## Calculated maximum atomic spin moment and gap between filled and empty levels for sulfur-doped crystals

The table lists maximum atomic spin moment and gap between filled and empty levels for 6 sulfur-doped crystals, all calculated at the PBE0 level with VASP. The crystal structures were relaxed beforehand with PBEsol.

| crystal | crystal structure | defect | max. spin moment of an atom (μB) | gap between filled and empty levels (eV) |
|---|---|---|---|---|
| TiSi5N8 | Pm | S-doped, cell of 28 atoms | 0.63 | 0.000 |
| KCl | Immm | S-doped, −1% biaxial strain in the (110) plane, cell of 32 atoms | 0.51 | 2.830 |
| Cs2TiCl6 | Fm-3m | S-doped, cell of 36 atoms | 0.51 | 2.242 |
| NaCl | rock salt | S-doped, cell of 54 atoms | 0.50 | 2.654 |
| CsICl2 | R-3m | S-doped, cell of 32 atoms | 0.48 | 2.215 |
| LiI | wurtzite | S-doped, cell of 36 atoms | 0.48 | 2.037 |

Here the gap between filled and empty levels gives no useful hint about the maximum atomic spin moment.